This table lists the maximum atomic spin moment and maximum gap near the Fermi level of 8 point defects in crystals that contain sulfur. The values were calculated with LDA in VASP 6.6.1. The atomic positions and cells were relaxed with PBEsol beforehand.

| crystal | crystal structure | defect | max. spin moment of an atom (μB) | max. gap near the Fermi level (eV) |
|---|---|---|---|---|
| La2SO2 | P-3m1 | H interstitial, cell of 31 atoms | 0.218 | 2.287 |
| CaS | rock salt | 6.25% P | 0.242 | 1.634 |
| HfSeS | – | Se vacancy (site 1 of 3), sheet, cell of 26 atoms | 0.000 | 0.861 |
| ZnS | P6_3mc | Zn vacancy (site 3 of 3), cell of 35 atoms | 0.000 | 1.819 |
| Al2CS | Cm | Al vacancy (4-fold site), −1.6% biaxial strain in the (11-20) plane, cell of 31 atoms | 0.323 | 1.614 |
| SrCu2S2 | I4/mmm | H interstitial, cell of 46 atoms | 0.102 | 0.210 |
| Li5PS4Cl2 | Amm2 | 6.25% Bi | 0.351 | 1.037 |
| LiHS | Ama2 | Pb-doped, cell of 48 atoms | 0.220 | 2.116 |

The maximum gap near the Fermi level ranges from 0.210 eV for the H interstitial in SrCu2S2 to 2.287 eV for the H interstitial in La2SO2. The maximum gap near the Fermi level does not show a clear connection to the maximum atomic spin moment here.